This entry covers 13 crystals that contain potassium. Their mean nearest-neighbour distance and density were calculated with CHGNet 0.3.0, using the chgnet package. The column of mean atomic mass comes from the formula, not from the calculations.

| crystal | structure | mean nearest-neighbour distance (Å) | mean atomic mass (u) | density (g/cm³) |
|---|---|---|---|---|
| KCl | rock salt | 3.1894 | 37.27 | 1.91 |
| K4ZnP2 | R-3m | 2.8647 | 40.53 | 1.99 |
| K3Sb | P6_3/mmc | 3.5376 | 59.76 | 2.26 |
| KAlO2 | Fd-3m | 2.1459 | 24.52 | 2.48 |
| K4HgP2 | R-3m | 2.9510 | 59.85 | 2.77 |
| K2Br3 | R-3c | 3.2222 | 63.58 | 2.89 |
| Rb2KFeF6 | Fm-3m | 2.2717 | 37.99 | 3.42 |
| Cs2KScI6 | Fm-3m | 3.2575 | 111.13 | 3.70 |
| KZr2FeO6 | P4/mmm | 2.1985 | 37.34 | 4.48 |
| K2La2Zr3O10 | I4/mmm | 2.1869 | 46.45 | 4.90 |
| KLaCrO4 | I4mm | 2.0954 | 42.00 | 5.03 |
| KLaCrO4 | Cmmm | 2.1003 | 42.00 | 5.04 |
| KHf2FeO6 | Amm2 | 2.0751 | 54.79 | 6.46 |

A higher density usually goes with a smaller mean nearest-neighbour distance here. This is a tendency, not a strict rule. Cs2KScI6 and K4ZnP2 do not fit the tendency. The density is 3.70 g/cm³ for Cs2KScI6 and 1.99 g/cm³ for K4ZnP2. The mean nearest-neighbour distance is 3.2575 Å for Cs2KScI6 and 2.8647 Å for K4ZnP2, so the mean nearest-neighbour distance of Cs2KScI6 is larger. Rb2KFeF6 too goes against the tendency when set beside KAlO2. It has the higher density of the two, 3.42 g/cm³ compared with 2.48 g/cm³ for KAlO2. Its mean nearest-neighbour distance, 2.2717 Å, is larger than the 2.1459 Å found for KAlO2. The mean nearest-neighbour distance is largest for K3Sb, with 3.5376 Å. It is smallest for KHf2FeO6, with 2.0751 Å. These results do not settle whether each crystal can be made. Some are purely theoretical.